The values below are calculated with PET-MAD-S 1.6 in UPET and cover the maximum zone-centre phonon frequency without LO shift, mean nearest-neighbour distance, minimum optical phonon frequency and formation energy of 9 crystals of space group I4/mmm that contain sulfur.

```
crystal,"max. phonon at Γ, no LO shift (cm⁻¹)",mean nearest-neighbour distance (Å),min. optical phonon at Γ (cm⁻¹),formation energy (eV/atom)
Sn3Te2S,129.8,3.00,-124.6,-0.28
Pb5Te4S,177.7,3.14,-103.2,-0.53
Ge3SeS2,192.6,2.70,-140.2,-0.15
In5Te3S2,197.6,2.87,-63.2,-0.44
Ga2TeS2,248.4,2.70,46.2,-0.08
ThGeS,260.8,2.89,80.0,-1.63
Cd4PbS5,285.4,2.69,38.6,-0.71
Zn3Te2S,296.1,2.57,-131.8,-0.37
SrLi2Ta2S7,403.1,2.48,-112.7,-1.35
```

The largest mean nearest-neighbour distance belongs to Pb5Te4S, with 3.14 Å. At the other end, the mean nearest-neighbour distance of SrLi2Ta2S7 is smallest, with 2.48 Å. A larger mean nearest-neighbour distance largely goes together with a lower maximum zone-centre phonon frequency without LO shift, though not for every pair of crystals. The tendency does not hold for ThGeS and Ge3SeS2. With a mean nearest-neighbour distance of 2.89 Å, ThGeS exceeds Ge3SeS2 (2.70 Å) in this respect, but its maximum zone-centre phonon frequency without LO shift of 260.8 cm⁻¹ is higher than that of Ge3SeS2, which is 192.6 cm⁻¹. We mark imaginary frequencies with a minus sign in the phonon table. Their presence shows that this form of the structure is not stable.